For 11 crystals of space group P-6m2, the elastic constant C13, elastic constant C11 and minimum optical phonon frequency given here were obtained from calculations with SevenNet-0, performed in SevenNet. The column for mean atomic mass is derived from the composition of each crystal rather than from the calculations.

| crystal | C13 (GPa) | C11 (GPa) | mean atomic mass (u) | min. optical phonon at Γ (cm⁻¹) |
|---|---|---|---|---|
| MgCuO2 | 95.7 | 129.16 | 30.0 | 179.8 |
| MnZnCrAl9 | 69.3 | 166.89 | 34.6 | -44.6 |
| Na6BiP | 8.5 | 27.35 | 47.2 | 47.8 |
| Na6BiAs | 9.0 | 24.73 | 52.7 | 40.0 |
| ZrMoN2 | 169.9 | 238.99 | 53.8 | 127.9 |
| YCo4Ni | 111.2 | 198.87 | 63.9 | 84.6 |
| Co3Pd | 93.4 | 261.14 | 70.8 | 55.2 |
| AlGaIn2Se6 | 39.9 | 63.13 | 80.0 | -77.0 |
| LaGaCd | 41.0 | 51.95 | 107.0 | 33.6 |
| Ir3Ru7 | 262.7 | 346.52 | 128.4 | 23.3 |
| Ba2AuPtAs2 | 36.2 | 99.79 | 136.1 | 38.3 |

Crystals with a higher elastic constant C11 generally have a higher elastic constant C13 as well, although the relation is not strict. Co3Pd and YCo4Ni do not follow the tendency. The elastic constant C11 is 261.14 GPa for Co3Pd and 198.87 GPa for YCo4Ni, so higher for Co3Pd, while the elastic constant C13 of Co3Pd (93.4 GPa) is lower than that of YCo4Ni (111.2 GPa). Among the crystals in the table, Ir3Ru7 has the highest elastic constant C11, at 346.52 GPa, and Na6BiAs has the lowest elastic constant C11, at 24.73 GPa.

By convention, imaginary phonon frequencies are listed in the table as negative numbers. Their presence means that the crystal is unstable in the form considered.